## Results for crystals of space group P2_13: shortest interatomic distance and volume per atom

For 9 crystals of space group P2_13, the shortest interatomic distance and volume per atom were calculated with PBEsol in the unnamed code and are given below.

| crystal | shortest distance (Å) | volume per atom (Å³) |
|---|---|---|
| GaPt | 2.59 | 14.7 |
| AlPt | 2.60 | 14.4 |
| RuSi | 2.38 | 12.9 |
| MnGe | 2.38 | 12.8 |
| RhSi | 2.48 | 12.8 |
| FeGe | 2.34 | 12.1 |
| MnSi | 2.26 | 11.2 |
| NiSi | 2.34 | 11.2 |
| CoSi | 2.30 | 10.6 |

GaPt marks the upper end of the volume per atom range with 14.7 Å³, and CoSi the lower end with 10.6 Å³. Where the shortest interatomic distance is larger, the volume per atom is usually larger too. RhSi has a larger shortest interatomic distance than RuSi, 2.48 Å against 2.38 Å, but a smaller volume per atom, 12.8 Å³ against 12.9 Å³. This runs against the trend. The mean volume per atom is 11.7 Å³ for the 5 crystals that contain silicon and 13.5 Å³ for all others.